PBE calculations in GPAW supplied the density of states near the Fermi level and work function of the 12 films with (110) faces in the following table.

| crystal | crystal structure | film | DOS within 0.2 eV of the Fermi level (states/eV per atom) | work function (eV) |
|---|---|---|---|---|
| ZrTi2N3(110) | I4/mmm | 4.4 Å | 0.522 | 2.465 |
| NaIn(110) | CsCl type | 16.1 Å | 0.540 | 2.783 |
| NaBi(110) | P4/mmm | 12.2 Å | 0.616 | 3.525 |
| In(110) | bcc | 16.2 Å | 0.536 | 3.908 |
| LiAl(110) | – | 11 Å, Li at the surface | 0.243 | 4.035 |
| Ta5Al4Ni6(110) | – | 11 Å, Al at the surface | 0.759 | 4.146 |
| TiAlCoNi(110) | P4mm | 8.4 Å | 0.763 | 4.334 |
| Ta2CoMo(110) | Heusler | 4.5 Å | 1.318 | 4.359 |
| Ti3CoNi2Ge6(110) | – | 10 Å, Co at the surface | 0.747 | 4.449 |
| CoMoSi(110) | half-Heusler | 3.9 Å | 1.147 | 4.581 |
| AlGa2Co3(110) | – | 12 Å, Al at the surface | 0.605 | 4.867 |
| Ir(110) | fcc | 8.2 Å | 1.233 | 4.971 |

The work function and the density of states near the Fermi level broadly go together: crystals whose work function is larger mostly have a higher density of states near the Fermi level. AlGa2Co3(110) and TiAlCoNi(110) do not fit the pattern. With 4.867 eV, AlGa2Co3(110) has a larger work function than TiAlCoNi(110) with 4.334 eV, yet the density of states near the Fermi level of AlGa2Co3(110) (0.605 states/eV per atom) is lower than that of TiAlCoNi(110) (0.763 states/eV per atom).

Averaged over the 5 crystals that contain cobalt, the density of states near the Fermi level is 0.916 states/eV per atom, against 0.636 states/eV per atom for the others. The work function hardly separates TiAlCoNi(110) (4.334 eV) from Ta2CoMo(110) (4.359 eV), yet the density of states near the Fermi level does, at 0.763 states/eV per atom and 1.318 states/eV per atom. Of the crystals in the table, Ta2CoMo(110) has the highest density of states near the Fermi level, at 1.318 states/eV per atom, and LiAl(110) the lowest, at 0.243 states/eV per atom.